**Crystals of two elements: volume per atom, linear thermal expansion coefficient at 300 K and heat capacity at 300 K**

The values in this table are calculated volume per atom, linear thermal expansion coefficient at 300 K and heat capacity at 300 K for 16 crystals of two elements, obtained with PET-OMAD-S as implemented in UPET 0.3.1.

```
crystal	volume per atom (Å³)	linear thermal expansion at 300 K (×10⁻⁶/K)	isobaric heat capacity at 300 K (J/(K·mol of atoms))
RbI (CsCl type)	41.236	43.3	26.44
CaTl (CsCl type)	28.001	21.2	25.07
Na2Se (antifluorite)	26.002	31.5	25.00
Cu2Au (cubic Laves)	13.110	18.4	24.95
Ga2Au (antifluorite)	18.735	15.3	24.80
Pd3Rh (Cu3Au type)	14.269	10.8	24.30
Nb3Sb (Pm-3n)	17.977	8.0	23.99
NbW (Fd-3m)	16.503	5.7	23.84
TiGa (P4/mmm)	15.108	11.2	23.57
Al3Cu (I4/mmm)	14.757	14.7	23.51
TaAs (I4_1md)	17.081	6.7	23.43
V3W (Fm-3m)	13.615	7.7	23.42
CaSi (Cmcm)	23.008	13.5	23.18
TiAl (I4_1/amd)	16.026	11.3	22.71
SiGe2 (I4_1/amd)	21.694	4.4	22.22
CO2 (I-42d)	7.615	6.0	11.28
```

Where the heat capacity at 300 K is higher, the linear thermal expansion coefficient at 300 K is mostly larger too. The tendency does not hold for NbW and TiAl. Although the heat capacity at 300 K of NbW, 23.84 J/(K·mol of atoms), is higher than that of TiAl, 22.71 J/(K·mol of atoms), its linear thermal expansion coefficient at 300 K of 5.7 ×10⁻⁶/K is smaller than the 11.3 ×10⁻⁶/K of TiAl. Pd3Rh compared with Al3Cu gives a second exception. Its heat capacity at 300 K is higher (24.30 J/(K·mol of atoms) against 23.51 J/(K·mol of atoms)), and its linear thermal expansion coefficient at 300 K is nevertheless smaller (10.8 ×10⁻⁶/K against 14.7 ×10⁻⁶/K). Although their heat capacities at 300 K are close (25.00 J/(K·mol of atoms) for Na2Se, 24.80 J/(K·mol of atoms) for Ga2Au), the linear thermal expansion coefficient at 300 K of Na2Se is 31.5 ×10⁻⁶/K and that of Ga2Au is 15.3 ×10⁻⁶/K.